With HSE06 in Quantum ESPRESSO 7.5, the band gaps were calculated for 6 crystals that contain calcium. The table collects the results. For the crystal structures, a prior relaxation with PBE was used. Unlike the other columns, the mean atomic mass was not calculated but taken from the formula.

| crystal | structure | band gap (eV) | mean atomic mass (u) |
|---|---|---|---|
| SrCa | P4/mmm | 0.00 | 63.8 |
| CaZnCdS3 | P3m1 | 2.40 | 52.3 |
| CaSc2Si2 | P4mm | 0.70 | 37.2 |
| CaCl2 | fluorite | 6.29 | 37.0 |
| CaTiO3 | Amm2 | 3.87 | 27.2 |
| CaF2 | fluorite | 9.23 | 26.0 |

The largest band gap in the table belongs to CaF2, at 9.23 eV, and the smallest to SrCa, at 0.00 eV. As a tendency, mean atomic mass drops as band gap grows. Entries with a larger band gap generally show a lower mean atomic mass. One exception is CaZnCdS3: its band gap is larger than that of CaSc2Si2 (2.40 eV against 0.70 eV), yet its mean atomic mass is higher, at 52.3 u against 37.2 u.